Below are 14 crystals of space group Pm with their effective hole mass, mean nearest-neighbour distance and density. The values were calculated with WC, using SIESTA 5.4.2.

```
crystal      hole mass (mₑ)  mean nearest-neighbour distance (Å)  density (g/cm³)
Ta3VO10               2.281                               1.8720            6.793
ZrHfGe2O8             1.792                               1.8760            6.835
Ti3Si3N8              1.283                               1.7882            3.350
Si3Ge3N8              1.186                               1.7716            4.244
Mg2Ge5SnO8            0.911                               1.9994            4.985
Mg2Zn5CdO8            0.670                               1.9792            5.160
Mg3CdSe2S2            0.639                               2.5174            3.326
MgZn3O4               0.635                               1.9734            4.967
Zr2HfPb3O9            0.551                               2.1183            8.678
MgZn2CdO4             0.534                               1.9977            5.308
Al4AsP3               0.391                               2.3875            2.686
MgZnCd2O4             0.382                               2.0333            5.604
ZnCd3Se2S2            0.236                               2.4715            5.099
ZnCd3TeSeS2           0.199                               2.4941            5.211
```

I see no clear link between the density and the mean nearest-neighbour distance here. The density of Mg2Zn5CdO8 is 5.160 g/cm³, that of ZnCd3TeSeS2 5.211 g/cm³, almost equal. Their mean nearest-neighbour distances differ clearly, 1.9792 Å against 2.4941 Å.

Calculations of this kind do not show whether all of these crystals can be made, and some of them exist only on paper.